Calculated formation energy, volume per atom and density of crystals that contain silver

The table lists the formation energy, volume per atom and density of 7 crystals that contain silver, as calculated with MACE-MPA-0 in MACE 0.3.16.

```
crystal     structure  formation energy (eV/atom)  volume per atom (Å³)  density (g/cm³)
Ag3Bi2PS6       P-3m1                       -0.09                 21.12            6.322
CuAgAsS3           Cc                       -0.15                 20.94            4.526
LuAgSi          P-62m                       -0.57                 19.17            8.976
AlAg             R-3m                       -0.05                 16.85            6.646
NbCoAgRh         Pmmm                        0.03                 14.79           10.177
CoCuAgRh           P1                        0.22                 13.98            9.897
NaAlGaAgO4       P3m1                       -1.87                 12.05            5.024
```

The highest formation energy in the table is found for CoCuAgRh (0.22 eV/atom), the lowest for NaAlGaAgO4 (-1.87 eV/atom). In general, the formation energy is higher where the density is higher. Not all crystals follow this pattern. For LuAgSi, the density is 8.976 g/cm³ and thus higher than the 6.322 g/cm³ of Ag3Bi2PS6, while the formation energy of LuAgSi (-0.57 eV/atom) is lower than that of Ag3Bi2PS6 (-0.09 eV/atom).